For 13 crystals of three elements, the net spin moments per atom given here were obtained from PBE calculations carried out with GPAW 26.7.0. The calculations start from structures that had already been relaxed with PBE+D3(BJ). The mean atomic mass listed in the table is not a result of the calculations but follows directly from the chemical formula.

```
crystal  structure  net moment per atom (μB)  mean atomic mass (u)
CrSiTe3        R-3                      0.60                 92.58
VPt3S8        P2/m                      0.10                 74.39
VReSe4       P-6m2                      0.12                 92.17
VPt3Se8       P2/m                      0.13                105.66
VMn3O8        R-3m                      0.83                 28.65
VPt3Te8       P2/m                      0.17                138.08
Ti3ReS8      P-6m2                      0.00                 48.86
MoPF         P-6m2                      0.08                 48.64
V2TeSe3       P3m1                      0.23                 77.73
TaFeS4       P-6m2                      0.24                 60.84
MnPbF6      P4/mmm                      0.48                 47.02
TiReSe4      P-6m2                      0.05                 91.66
VSnS4        P-3m1                      0.17                 49.65
```

No consistent pattern links the mean atomic mass to the net spin moment per atom among the crystals listed. CrSiTe3 and VReSe4 have nearly the same mean atomic mass, 92.58 u and 92.17 u, but clearly different values of the net spin moment per atom, 0.60 μB and 0.12 μB.